This table collects 7 crystals of space group I-4m2 together with their band gaps. The values come from calculations with revPBE+D3(BJ), run in CP2K. Keep in mind that the structures were first relaxed with PBEsol, and only then were the values calculated with another method. The mean atomic mass only depends on which atoms are in the formula, so it is not part of the calculated results.

```
crystal      mean atomic mass (u)  band gap (eV)
AlIn2P3                     58.26            1.4
Al3Sb2P                     59.24            0.9
Al2Ga2InAs5                 68.28            0.7
AlIn2N3                     49.77            0.6
AlIn2As3                    80.23            0.4
MgHg2SeS2                   94.76            0.3
Si3GeC2                     30.15            0.0
```

Knowing the mean atomic mass of a crystal here does not tell you much about its band gap. For AlIn2N3 0.6 eV, AlIn2P3 1.4 eV, AlIn2As3 0.4 eV, where one element moves down its group and the rest stays the same, the band gap does not follow a single direction. The largest band gap belongs to AlIn2P3 (1.4 eV), and the smallest to Si3GeC2 (0.0 eV).